**Surface energy and mean nearest-neighbour distance of films that contain aluminium**

For 7 films that contain aluminium, we calculated the surface energy and mean nearest-neighbour distance with MACE-MPA-0, using MACE. The results are collected in the following table.

| crystal | crystal structure | film | surface energy (J/m²) | mean nearest-neighbour distance (Å) |
|---|---|---|---|---|
| Al2CuAg(110) | P4mm | 8.0 Å | 0.922 | 2.6366 |
| NbAl2Ni(100) | I-4m2 | 5.7 Å | 1.813 | 2.5480 |
| AlNi(10-10) | R-3m | 4.7 Å | 1.431 | 2.4015 |
| Al6CuRu2(100) | C2/m | 8.4 Å | 1.379 | 2.5851 |
| Li2AlAuAs2(11-20) | R3m | 6.4 Å | 0.306 | 2.4990 |
| Al2CoNi(001) | Cmcm | 4.1 Å | 1.875 | 2.4645 |
| Al3In2P5(11-20) | R3m | 8.0 Å | 0.632 | 2.3960 |

Knowing the surface energy of a crystal here does not tell you much about its mean nearest-neighbour distance.